## Calculation of density, electronic permittivity and mean nearest-neighbour distance for crystals that contain iodine

In the table, calculated values of the density, electronic permittivity and mean nearest-neighbour distance are given for 14 crystals that contain iodine. The calculations were performed with the unnamed code at the PBE level.

```
crystal              density (g/cm³)  electronic relative permittivity  mean nearest-neighbour distance (Å)
Cs2Sr2I3Cl3 (P-4m2)              3.3                               2.8                               3.2338
K3SI (R3)                        2.1                               2.9                               3.1795
LiI (wurtzite)                   3.3                               3.2                               2.7884
Na3CuI4 (P-43m)                  3.3                               3.2                               2.8259
Ba2IBrF2 (P4mm)                  5.0                               3.4                               2.9589
Na3SI (R3m)                      2.5                               3.4                               2.8771
Ba2IBrF2 (P2_1/m)                5.1                               3.4                               2.9429
Na2CuAgI4 (P-42m)                3.9                               3.8                               2.7924
BaI2 (Pnma)                      4.9                               4.2                               3.5431
Cs2HgPdICl5 (I4mm)               4.2                               4.6                               2.6965
Cs2HgPdI3Cl3 (Fmm2)              4.5                               5.0                               2.7793
AgI (zinc blende)                5.4                               5.1                               2.8700
PbI2 (rutile)                    5.3                               6.3                               3.2578
InTlPb2I6 (Amm2)                 5.7                               6.4                               3.3038
```

Crystals with a higher density tend to have a higher electronic permittivity as well. A departure from this tendency is seen for Ba2IBrF2 (P2_1/m) and Cs2HgPdICl5. Although the density of Ba2IBrF2 (P2_1/m) (5.1 g/cm³) is higher than that of Cs2HgPdICl5 (4.2 g/cm³), its electronic permittivity is lower, at 3.4 against 4.6.